For 6 crystals of space group Imm2 that contain ruthenium, the volume per atom and formation energy given here were computed at the PET-OMAD-S level using UPET 0.3.1. The mean atomic mass column follows from the formula of each crystal and is included for reference.

| crystal | volume per atom (Å³) | formation energy (eV/atom) | mean atomic mass (u) |
|---|---|---|---|
| Ir3Ru | 13.838 | 0.017 | 169.43 |
| IrRu3 | 13.476 | −0.031 | 123.86 |
| TiRuMo2C2 | 11.933 | −0.196 | 60.81 |
| TiRuMo2CN | 11.764 | −0.367 | 61.14 |
| TiRuMo2N2 | 11.504 | −0.584 | 61.48 |
| Ti2RuMoN2 | 11.397 | −0.871 | 53.46 |

Sorted by formation energy, the crystals appear in exactly the same order as when sorted by volume per atom. Splitting the table by whether the crystals contain nitrogen gives mean volumes per atom of 11.555 Å³ for those 3 and 13.082 Å³ for the rest.

It should be kept in mind that these calculations do not establish whether each crystal can be made. Some of the crystals exist only on paper.